Calculated elastic constant C33 and transverse speed of sound of crystals of space group P4/mmm

Below are 11 crystals of space group P4/mmm with their elastic constant C33 and transverse speed of sound. Each value was computed in the unnamed plane-wave code at the PBE level.

```
crystal	C33 (GPa)	transverse speed of sound (km/s)
CaLa2CdAg4	67	1.37
MgZnTe2	80	1.94
NaSc2AgTe4	110	2.04
MgZnSe2	111	2.67
NaLiSc2Te4	123	2.27
MgZnS2	136	3.61
BaSrPb2O6	206	2.66
ScTaCo2	227	2.61
TiAu2MoO6	267	2.35
KLaSn2O6	271	3.67
Ba2SrHf3O9	315	3.52
```

In most cases, where the elastic constant C33 is higher, the transverse speed of sound is higher. Not all pairs follow the trend. TiAu2MoO6 has a higher elastic constant C33 than MgZnSe2 (267 GPa vs. 111 GPa). Its transverse speed of sound is lower, though: 2.35 km/s vs. 2.67 km/s.

TiAu2MoO6 and KLaSn2O6 nearly match in elastic constant C33 (267 GPa, 271 GPa). In transverse speed of sound they are well apart (2.35 km/s, 3.67 km/s). Top of the range in transverse speed of sound: KLaSn2O6, 3.67 km/s. Bottom: CaLa2CdAg4, 1.37 km/s.